Listed here are the mean nearest-neighbour distance, ionisation energy, band gap and electron affinity of 7 films with (010) faces. Each value was computed with PBEsol in GPAW 26.7.0.

| crystal | crystal structure | film | mean nearest-neighbour distance (Å) | ionisation energy (eV) | band gap (eV) | electron affinity (eV) |
|---|---|---|---|---|---|---|
| KCSN(010) | Pbcm | 9.9 Å | 1.70 | 6.0 | 4.16 | 1.8 |
| ZrHfO4(010) | – | 7 Å, O at the surface | 2.01 | 5.8 | 3.49 | 2.4 |
| Ge2SeS(010) | Cm | 3.8 Å | 2.48 | 5.0 | 0.98 | 4.0 |
| Ge3SnTe4(010) | Cm | 4.2 Å | 2.79 | 4.4 | 0.38 | 4.0 |
| Pb2O3(010) | Cmcm | 11.1 Å | 2.22 | 5.3 | 1.20 | 4.1 |
| Ga2Se3(010) | – | 12 Å, Se at the surface | 2.38 | 5.4 | 1.27 | 4.1 |
| Ga2In2SbAs3(010) | Cm | 6.3 Å | 2.53 | 4.9 | 0.18 | 4.7 |

At 4.16 eV, the band gap of KCSN(010) is the largest here. The band gap of Ga2In2SbAs3(010), 0.18 eV, is the smallest. Where the band gap is larger, the ionisation energy is mostly higher as well. Ge3SnTe4(010) and Ga2In2SbAs3(010) go against this. The band gap of Ge3SnTe4(010) is larger, 0.38 eV against 0.18 eV. Yet its ionisation energy is lower, 4.4 eV against 4.9 eV.